Computed minimum direct gaps of crystals of three elements

This log entry collects the minimum direct gaps of 7 crystals of three elements, calculated at the r2SCAN level in VASP. Relaxation of the structures was done separately, with PBE, ahead of these runs. The mean atomic mass is not a calculated result but follows directly from the formula.

```
crystal  structure  minimum direct gap (eV)  mean atomic mass (u)
ZrTiSe4      P-4m2                    0.359                    76
AlBN2        P-4m2                    3.607                    16
MgPbO2      P4/nmm                    2.361                    66
La5YO9        P3m1                    4.288                    62
Zn2SiO4     I4/mmm                    2.822                    32
AlB5N6        P31m                    5.706                    14
Ba2TeO        R-3m                    1.883                   105
```

Sorting by mean atomic mass roughly reverses the order by minimum direct gap, with a higher mean atomic mass usually meaning a smaller minimum direct gap. An exception is La5YO9 against AlBN2. Its mean atomic mass is higher (62 u against 16 u), yet its minimum direct gap is larger (4.288 eV against 3.607 eV). Range of minimum direct gap: from 0.359 eV for ZrTiSe4 up to 5.706 eV for AlB5N6.